**Calculated distance to the site's neighbours and change in volume per atom for point defects in crystals that contain boron**

The distance to the site's neighbours and change in volume per atom given below were computed for 11 point defects in crystals that contain boron at the MACE-MPA-0 level, with MACE 0.3.16 used for all runs.

```
crystal  crystal structure                                                             defect  mean distance to neighbours (Å)  change in volume (%)
NiB                   Cmcm                                         Co-doped, cell of 24 atoms                           2.1197                  -0.1
BP             zinc blende                                         Be-doped, cell of 54 atoms                           2.0432                   0.9
InBO3                 R-3c                                                            16.7% N                           1.4287                   2.0
GaB5As6                 Cm                                         Si-doped, cell of 36 atoms                           2.0947                  -0.5
InBBiAs                R3m                                                           14.3% Se                           2.2261                  -0.5
AgBC4N4              P-43m                                         Ga-doped, cell of 40 atoms                           1.9557                   5.0
YB2                 P6/mmm  C-doped, −1% biaxial strain in the (0001) plane, cell of 24 atoms                           1.8499                  -0.6
SiB3                  Imma                                         Se-doped, cell of 64 atoms                           2.0308                   0.2
Ni2B                I4/mcm                                                           6.25% Co                           2.4730                  -0.1
V5SiB2              I4/mcm                                                             10% Nb                           2.5958                   2.8
YB6                  Pm-3m                                         Ta-doped, cell of 28 atoms                           3.0545                   1.0
```

No clear relation between change in volume per atom and distance to the site's neighbours is seen in this table. Of all entries, Ta-doped YB6 has the largest distance to the site's neighbours, at 3.0545 Å, while InBO3 with 16.7% N has the smallest distance to the site's neighbours, at 1.4287 Å.